This table holds calculated net spin moments per atom for 9 crystals of three elements. The method was LDA, and the program was Quantum ESPRESSO. All calculations use structures relaxed with PBE. Unlike the other columns, mean atomic mass is taken from the formula, not calculated.

| crystal | structure | net moment per atom (μB) | mean atomic mass (u) |
|---|---|---|---|
| Mg2Mn2N | P4/mmm | 0.00 | 34 |
| RbVF3 | P6_3/mmc | 0.59 | 39 |
| RbVCl3 | P6_3/mmc | 0.52 | 49 |
| TiTaO4 | Pmn2_1 | 0.04 | 49 |
| VWO4 | P2_1/c | 0.33 | 50 |
| RbVBr3 | P6_3/mmc | 0.59 | 75 |
| VAuTe2 | P-3m1 | 0.00 | 126 |
| Fe2Pd3Pt3 | Fmm2 | 0.97 | 127 |
| KCo2Hg9 | P6/mmm | 0.20 | 164 |

The table shows no clear tendency connecting mean atomic mass with net spin moment per atom. For RbVF3 0.59 μB, RbVCl3 0.52 μB, RbVBr3 0.59 μB, which differ only in one element from the same group, the net spin moment per atom follows no single direction.

Split by whether they contain rubidium, the crystals give mean net spin moments per atom of 0.57 μB for the 3 that do and 0.26 μB for the others. VAuTe2 and Fe2Pd3Pt3 have nearly the same mean atomic mass, 126 u and 127 u, but clearly different net spin moments per atom, 0.00 μB and 0.97 μB.